### Crystals that contain oxygen and their calculated Young's modulus and Poisson's ratio

For 11 crystals that contain oxygen, the following table gives the Young's modulus and Poisson's ratio as calculated with rVV10 in the unnamed code. The column for mean atomic mass comes from the formula alone and not from the calculations.

<table>
<tr><th>crystal</th><th>structure</th><th>Young's modulus (GPa)</th><th>mean atomic mass (u)</th><th>Poisson's ratio</th></tr>
<tr><td>Ag2C2SN2O</td><td>Pm</td><td>10.3</td><td>39.5</td><td>0.402</td></tr>
<tr><td>VCuH4O4</td><td>P-1</td><td>32.4</td><td>18.3</td><td>0.348</td></tr>
<tr><td>CO2</td><td>P4_2/mnm</td><td>11.9</td><td>14.7</td><td>0.300</td></tr>
<tr><td>GeSnO2</td><td>P4/nmm</td><td>52.0</td><td>55.8</td><td>0.298</td></tr>
<tr><td>CSO</td><td>R3m</td><td>11.3</td><td>20.0</td><td>0.286</td></tr>
<tr><td>FeH2O2</td><td>P-3m1</td><td>75.3</td><td>18.0</td><td>0.266</td></tr>
<tr><td>BiSbAs2O8</td><td>Pm</td><td>67.0</td><td>50.7</td><td>0.265</td></tr>
<tr><td>NiO2</td><td>P6_3mc</td><td>113.7</td><td>30.2</td><td>0.264</td></tr>
<tr><td>NiO2</td><td>CdI2 type</td><td>116.6</td><td>30.2</td><td>0.255</td></tr>
<tr><td>ZnWO4</td><td>C2/c</td><td>94.9</td><td>52.2</td><td>0.252</td></tr>
<tr><td>PdSe2O5</td><td>C2/c</td><td>46.1</td><td>43.0</td><td>0.230</td></tr>
</table>

Where the Poisson's ratio is higher, the Young's modulus is mostly lower. FeH2O2 and PdSe2O5 go against this tendency: FeH2O2 has the higher Poisson's ratio (0.266 against 0.230), yet its Young's modulus is higher (75.3 GPa against 46.1 GPa).